Crystals of space group P4mm: calculated transverse speed of sound and maximum zone-centre phonon frequency without LO shift

I calculated the transverse speed of sound and maximum zone-centre phonon frequency without LO shift of 7 crystals of space group P4mm with PET-OMat-S, using UPET 0.3.1, and collect the results in the table below.

```
crystal	transverse speed of sound (km/s)	max. phonon at Γ, no LO shift (cm⁻¹)
FeNi3Pt4	2.304	236.17
MnFe3Pd2Pt2	2.423	244.03
CoPdSiGe	2.495	345.05
MnFe2Ni5Pt2	2.498	266.17
MnFe3Co2Pd2	2.763	269.54
ScMnCoMo	2.992	308.25
CoRuSi2	3.219	409.00
```

In this set, the transverse speed of sound is highest for CoRuSi2 and lowest for FeNi3Pt4, at 3.219 km/s and 2.304 km/s respectively. Crystals with a higher transverse speed of sound tend to have a higher maximum zone-centre phonon frequency without LO shift as well, although the trend is not strict.

This does not hold for MnFe3Co2Pd2 and CoPdSiGe. Although MnFe3Co2Pd2 has the higher transverse speed of sound (2.763 km/s against 2.495 km/s), its maximum zone-centre phonon frequency without LO shift (269.54 cm⁻¹) is lower than that of CoPdSiGe (345.05 cm⁻¹). The mean transverse speed of sound is 2.408 km/s among the 3 crystals that contain platinum and 2.867 km/s among those that do not.